### Minimum direct gaps of crystals of space group C2/m

Below are the minimum direct gaps of 9 crystals of space group C2/m. They were calculated with PBEsol. The program was SIESTA 5.4.2. All structures had already been relaxed with LDA. This is a different method from the one used for the values. Unlike the other columns, the mean atomic mass does not come from the calculations. It is read off the formula.

| crystal | minimum direct gap (eV) | mean atomic mass (u) |
|---|---|---|
| Al2O3 | 5.00 | 20 |
| LiNbO3 | 3.54 | 30 |
| MgZn3O4 | 1.98 | 36 |
| CaZn3O4 | 2.07 | 38 |
| Zn3CdO4 | 0.59 | 47 |
| Zn3SnO4 | 1.43 | 47 |
| Lu3In2N5 | 1.53 | 82 |
| Ga4Hg11P4Cl16 | 2.60 | 91 |
| Pb2SeS | 0.18 | 131 |

No crystal in the table has a minimum direct gap above that of Al2O3, which is 5.00 eV. None has a minimum direct gap below that of Pb2SeS, which is 0.18 eV. The table shows a tendency. The minimum direct gap mostly falls as the mean atomic mass grows. Ga4Hg11P4Cl16 and Zn3CdO4 form an exception. Ga4Hg11P4Cl16 has the higher mean atomic mass of the two, with 91 u against 47 u. Its minimum direct gap, however, is larger, with 2.60 eV against 0.59 eV.